Crystals that contain niobium and their shear modulus, bulk modulus and volume per atom

Each row is one of 15 crystals that contain niobium. The columns give the shear modulus, bulk modulus and volume per atom. These were calculated in the unnamed code with r2SCAN.

| crystal | structure | shear modulus (GPa) | bulk modulus (GPa) | volume per atom (Å³) |
|---|---|---|---|---|
| TaNbO5 | Pmc2_1 | 20 | 22.77 | 17.26 |
| HfNbSi | P3m1 | 49 | 130.22 | 19.05 |
| MgNb2O6 | C2/m | 50 | 115.62 | 12.39 |
| LaYNb2O8 | C2 | 53 | 131.94 | 13.12 |
| Nb5Cr4W | P4/mmm | 57 | 218.65 | 15.15 |
| NbMo | Cmmm | 70 | 224.17 | 16.66 |
| Nb6CoRh | Pm-3 | 91 | 207.26 | 16.62 |
| Nb6AlIr | Pm-3 | 95 | 199.92 | 17.18 |
| NbZn2 | cubic Laves | 98 | 156.22 | 14.72 |
| NbWSi3Ge | P4mm | 165 | 195.53 | 14.37 |
| TiNbN2 | P-3m1 | 167 | 310.79 | 10.09 |
| ZrTi2NbN4 | P4mm | 167 | 282.68 | 10.53 |
| TiNbCN | P4/mmm | 200 | 301.23 | 10.42 |
| Ti2TaNbC4 | P4/mmm | 223 | 296.68 | 10.70 |
| NbW2CN2 | P-6m2 | 250 | 379.89 | 10.45 |

- The volume per atom is largest for HfNbSi (19.05 Å³) and smallest for TiNbN2 (10.09 Å³).
- Crystals with a higher shear modulus mostly have a smaller volume per atom.
- Compare Nb6AlIr and MgNb2O6. Nb6AlIr has a higher shear modulus, 95 GPa against 50 GPa. Yet its volume per atom is larger, 17.18 Å³ against 12.39 Å³.
- The trend likewise fails for Nb6CoRh and LaYNb2O8. With 91 GPa, Nb6CoRh has a higher shear modulus than LaYNb2O8 at 53 GPa. But Nb6CoRh has a larger volume per atom: 16.62 Å³ against 13.12 Å³.